The table below lists the minimum direct gaps of 11 crystals that contain iodine, calculated with HSE06 in VASP 6.6.1. The crystal structures used here had been relaxed beforehand with r2SCAN+D3(BJ). The mean atomic mass in the table is not a result of the calculations but follows directly from the formula.

<table>
<tr><th>crystal</th><th>structure</th><th>minimum direct gap (eV)</th><th>mean atomic mass (u)</th></tr>
<tr><td>HgI</td><td>I4/mmm</td><td>2.6</td><td>164</td></tr>
<tr><td>HgI2</td><td>P4_2/nmc</td><td>2.1</td><td>151</td></tr>
<tr><td>ZnI2</td><td>P4_2/nmc</td><td>3.5</td><td>106</td></tr>
<tr><td>SbAsI3Cl3</td><td>P3</td><td>3.6</td><td>85</td></tr>
<tr><td>CuI</td><td>P3m1</td><td>2.9</td><td>95</td></tr>
<tr><td>CuI</td><td>P-3m1</td><td>2.9</td><td>95</td></tr>
<tr><td>Tl2Pt4Bi3I3</td><td>Cm</td><td>0.8</td><td>183</td></tr>
<tr><td>CuI</td><td>zinc blende</td><td>2.7</td><td>95</td></tr>
<tr><td>MgI2</td><td>P4_2/nmc</td><td>4.3</td><td>93</td></tr>
<tr><td>SiI4</td><td>P-43m</td><td>2.9</td><td>107</td></tr>
<tr><td>ZrI4</td><td>P-43m</td><td>3.7</td><td>120</td></tr>
</table>

The minimum direct gap is largest for MgI2, where it reaches 4.3 eV, and smallest for Tl2Pt4Bi3I3, where it comes to 0.8 eV. In most cases, a crystal with a higher mean atomic mass has a smaller minimum direct gap, though this should be read as a tendency rather than a strict rule. Looking closely, ZrI4 and CuI (P3m1) do not fit the pattern. The mean atomic mass is 120 u for ZrI4 and 95 u for CuI (P3m1), while the minimum direct gap is 3.7 eV for ZrI4 and 2.9 eV for CuI (P3m1), so the minimum direct gap of ZrI4 is larger. A further exception appears when we compare ZnI2 with CuI (P-3m1). Although ZnI2 has a higher mean atomic mass than CuI (P-3m1), 106 u as opposed to 95 u, its minimum direct gap is larger, at 3.5 eV compared with 2.9 eV.